Here are the calculated formation energy and density of states near the Fermi level for 11 crystals of four elements, obtained with PBEsol in VASP.

```
crystal,formation energy (eV/atom),DOS within 0.2 eV of the Fermi level (states/eV per atom)
Sr2ZrMoO6 (P4/mmm),-2.9160,0.270
ZrNb4C2N3 (R3m),-1.1099,0.404
Pd2PtIrSi4 (Pm),-0.7168,0.225
CaMnPBr (P4/mmm),-0.6331,0.233
TiPd2IrSi4 (Pm),-0.5531,0.284
ZrHfRu2Sb2 (R3m),-0.5482,1.281
TiTa2VB4 (P2/m),-0.5406,0.270
InGeBiSe4 (I-4m2),-0.2628,0.211
Ga4InSb3P2 (R3m),-0.1529,0.032
Al2In3Sb4P (R3m),-0.0702,0.039
AlB3Sb2N2 (R3m),0.2152,0.116
```

The density of states near the Fermi level ranges from 0.032 states/eV per atom for Ga4InSb3P2 to 1.281 states/eV per atom for ZrHfRu2Sb2. Crystals with a higher formation energy mostly have a lower density of states near the Fermi level, though not without exceptions. Not every pair follows the tendency. ZrHfRu2Sb2 has a higher formation energy than Sr2ZrMoO6 (-0.5482 eV/atom against -2.9160 eV/atom), yet its density of states near the Fermi level of 1.281 states/eV per atom is higher than the 0.270 states/eV per atom of Sr2ZrMoO6. ZrHfRu2Sb2 and TiTa2VB4 show that a similar formation energy need not mean a similar density of states near the Fermi level: -0.5482 eV/atom and -0.5406 eV/atom, but 1.281 states/eV per atom and 0.270 states/eV per atom.